Surface energy and mean nearest-neighbour distance for a set of films with (111) faces that contain iron

Calculations with MACE-MPA-0 in MACE were carried out for 10 films with (111) faces that contain iron, and the resulting surface energy and mean nearest-neighbour distance are collected in the table.

| crystal | crystal structure | film | surface energy (J/m²) | mean nearest-neighbour distance (Å) |
|---|---|---|---|---|
| Fe3Pd(111) | Cu3Au type | 6.5 Å | 1.687 | 2.570 |
| FeNi3(111) | Cu3Au type | 4.1 Å | 1.850 | 2.440 |
| FePd3(111) | Cu3Au type | 11.2 Å | 1.417 | 2.710 |
| Fe3W(111) | Cu3Au type | 6.2 Å | 2.639 | 2.509 |
| AlFe3(111) | Cu3Au type | 4.2 Å | 1.796 | 2.458 |
| Fe3Pt(111) | Cu3Au type | 4.3 Å | 1.793 | 2.543 |
| Fe(111) | bcc | 10.6 Å | 2.700 | 2.431 |
| FeSi2(111) | fluorite | 15.6 Å | 1.172 | 2.300 |
| GaFe3(111) | Cu3Au type | 4.2 Å | 1.595 | 2.474 |
| Fe3Ge(111) | Cu3Au type | 6.2 Å | 1.641 | 2.538 |

The values of surface energy show no clear dependence on mean nearest-neighbour distance here. FeNi3(111) and Fe(111) have almost the same mean nearest-neighbour distance (2.440 Å and 2.431 Å), but clearly differ in surface energy (1.850 J/m² and 2.700 J/m²). The highest surface energy in the table is found for Fe(111) (2.700 J/m²), and the lowest surface energy for FeSi2(111) (1.172 J/m²).